Minimum direct gap and density of crystals that contain mercury

The minimum direct gap and density of 7 crystals that contain mercury, calculated at the HSE06+D3(BJ) level with the unnamed code, are listed in the table.

```
crystal           minimum direct gap (eV)  density (g/cm³)
HgSe (P3_221)                        1.33              9.3
CdHg3O4 (Pm)                         2.24             10.6
HgH4C3I2N (P-1)                      3.38              4.5
HgH4C3Br2N (P-1)                     3.94              4.1
HgH4C3NF2 (P-1)                      4.00              4.4
HgH4C3NCl2 (P-1)                     4.18              3.5
HgH6C2 (P2_1/c)                      5.39              3.9
```

- Crystals with a larger minimum direct gap tend to show a lower density.
- One counterexample is found in CdHg3O4, whose minimum direct gap is larger than that of HgSe (2.24 eV against 1.33 eV) while its density is higher (10.6 g/cm³ against 9.3 g/cm³).
- When the crystals are divided according to whether they contain nitrogen, mean densities of 4.1 g/cm³ (for the 4 that do) and 7.9 g/cm³ (for the others) are obtained.
- The highest density is found for CdHg3O4 (10.6 g/cm³), the lowest for HgH4C3NCl2 (3.5 g/cm³).